**Calculated shear modulus, elastic constant C13, volume per atom and elastic constant C44 of crystals that contain thallium**

The table below lists the shear modulus, elastic constant C13, volume per atom and elastic constant C44 of 7 crystals that contain thallium. All values were calculated with PET-MAD-S 1.6 using UPET.

| crystal | shear modulus (GPa) | C13 (GPa) | volume per atom (Å³) | C44 (GPa) |
|---|---|---|---|---|
| CsTiTlBr6 (P3m1) | 4.61 | 2.41 | 33.6 | 1.60 |
| NaIn2TlC2 (P-6m2) | 22.11 | 13.42 | 20.3 | 11.33 |
| LiIn2TlC2 (P-6m2) | 15.61 | 13.56 | 18.4 | 10.44 |
| CsTlCl2 (P-3m1) | 6.57 | 13.85 | 37.6 | 10.76 |
| KIn2TlC2 (P-6m2) | 26.42 | 16.14 | 21.8 | 15.49 |
| In5TlBi6 (P-4m2) | 7.94 | 32.65 | 30.8 | 17.20 |
| InTlN2 (P3m1) | 43.56 | 76.76 | 16.5 | 37.21 |

The elastic constant C44 of InTlN2, 37.21 GPa, is the highest in the table, while that of CsTiTlBr6, 1.60 GPa, is the lowest. Crystals with a higher elastic constant C13 tend to have a higher elastic constant C44 as well.

We should not read too much into this tendency. For LiIn2TlC2 the elastic constant C13 is 13.56 GPa and for NaIn2TlC2 it is 13.42 GPa, so LiIn2TlC2 has the higher elastic constant C13. Its elastic constant C44, however, is lower, at 10.44 GPa against 11.33 GPa. A clear trend appears in LiIn2TlC2 10.44 GPa, NaIn2TlC2 11.33 GPa, KIn2TlC2 15.49 GPa, where only one element changes down a group: the elastic constant C44 increases from each crystal to the next.